Here we give the mean nearest-neighbour distance, Poisson's ratio and transverse speed of sound for 16 crystals that contain molybdenum. These are calculated values, obtained with PET-MAD-S 1.6 in UPET.

```
crystal                     mean nearest-neighbour distance (Å)  Poisson's ratio  transverse speed of sound (km/s)
Re2MoO9 (P-3m1)                                          1.8632            0.284                             4.306
Li6MoO6 (R-3)                                            1.9124            0.269                             4.079
Mo4C3 (Cmmm)                                             2.1401            0.288                             4.090
NbMo3C2N2 (Pm)                                           2.1679            0.245                             4.619
WMo2N3 (P6_3/mmc)                                        2.1688            0.260                             3.902
NbMo2N3 (P6_322)                                         2.1919            0.255                             4.329
NbMoN2 (P-3m1)                                           2.1951            0.234                             4.732
ZrMo3N4 (P-6m2)                                          2.1957            0.263                             4.370
Zr2MoN3 (P-3m1)                                          2.2370            0.336                             3.357
TiWMoSnS8 (P-1)                                          2.4296            0.227                             2.498
W3MoSi8 (P2/m)                                           2.5866            0.163                             4.387
HfTiWMoSi4 (Pmm2)                                        2.6056            0.308                             2.839
Ti4Ta2WMoSi8 (Amm2)                                      2.6284            0.303                             3.119
AgRu5WMo (Amm2)                                          2.6649            0.299                             2.983
NaMoSe3 (cubic perovskite)                               2.7003            0.466                             0.999
TaW2Mo (Pmmm)                                            2.7622            0.293                             2.442
```

Sorting the table by Poisson's ratio shows the transverse speed of sound mostly decreasing as the Poisson's ratio increases. Re2MoO9 goes against the trend when set beside TiWMoSnS8. Its Poisson's ratio is higher, 0.284 against 0.227, while its transverse speed of sound is higher, 4.306 km/s against 2.498 km/s. Compare Mo4C3 (Poisson's ratio 0.288, transverse speed of sound 4.090 km/s) with TaW2Mo (Poisson's ratio 0.293, transverse speed of sound 2.442 km/s). The Poisson's ratio nearly agrees, while the transverse speed of sound does not. The 3 crystals that contain niobium have a mean transverse speed of sound of 4.560 km/s, compared with 3.336 km/s for the rest. NbMoN2 has the highest transverse speed of sound in the set, at 4.732 km/s, while the lowest transverse speed of sound belongs to NaMoSe3, at 0.999 km/s.